We calculated the minimum direct gaps for 6 crystals of the CsCl type with HSE06 in VASP. The results are given in the table. The calculations started from structures that had been relaxed with PBEsol. The column for mean atomic mass did not come from the calculations. It was worked out from the formula.

```
crystal	mean atomic mass (u)	minimum direct gap (eV)
RbBr	83	5.57
CsI	130	5.12
RbI	106	4.88
CsH	67	3.62
LiI	67	3.03
CsAu	165	1.52
```

The largest minimum direct gap in the table belonged to RbBr, at 5.57 eV, while CsAu had the smallest minimum direct gap, at 1.52 eV. In this table, the minimum direct gap and the mean atomic mass showed no clear relation to each other.